Maximum atomic spin moment and outward shift of the neighbours in point defects in crystals that contain tellurium

The table lists the maximum atomic spin moment and outward shift of the neighbours of 8 point defects in crystals that contain tellurium. All values were calculated with rVV10 in the unnamed plane-wave code.

| crystal | crystal structure | defect | max. spin moment of an atom (μB) | mean outward shift of neighbours (Å) |
|---|---|---|---|---|
| V2Mo2Te7Se | P3m1 | Te vacancy (site 6 of 7), cell of 35 atoms | 1.613 | 0.49 |
| VSnTe4 | P2/m | Sn vacancy, cell of 23 atoms | 1.367 | -0.27 |
| FeTe | P4/nmm | Fe-on-Te antisite, cell of 32 atoms | 2.942 | 0.02 |
| Mo2Te3Se | P3m1 | Te vacancy (site 2 of 6), cell of 35 atoms | 0.534 | 0.49 |
| WMo3Te8 | P-6m2 | Te vacancy (site 2 of 4), cell of 35 atoms | 0.460 | 0.48 |
| Cr2FeAuTe6 | R3 | Cr vacancy (7-fold site), cell of 29 atoms | 2.950 | -0.11 |
| W3MoTe4Se4 | Pm | Te vacancy (site 2 of 4), cell of 23 atoms | 0.011 | -0.08 |
| Mo2TeSeS2 | P3m1 | Mo-on-Te antisite, cell of 24 atoms | 1.255 | -0.06 |

Of the crystals listed, 5 contain molybdenum. Mean outward shift of the neighbours: 0.26 Å. Mean for the remainder: -0.12 Å. Sorting by maximum atomic spin moment gives no clear order in the outward shift of the neighbours.